Listed here are 6 crystals of space group Cm together with their band gap and density, each value having been calculated at the r2SCAN level in VASP.

```
crystal      band gap (eV)  density (g/cm³)
Cd2Pb3TeSe4           0.61             7.67
WMo7N8                0.00             9.91
TaNb5Bi6              0.00            11.43
Ga3InAs2P2            1.15             4.88
Al3AsP2               2.16             2.84
In2SiGeO7             3.15             5.34
```

A higher density is usually accompanied by a smaller band gap in this table. Not every pair follows the trend. In2SiGeO7, whose density is higher than that of Ga3InAs2P2 (5.34 g/cm³ versus 4.88 g/cm³), has a band gap of 3.15 eV, which is larger than the 1.15 eV found for Ga3InAs2P2. Whether each of these crystals can actually be made is not settled by such calculations, and some are known only on paper.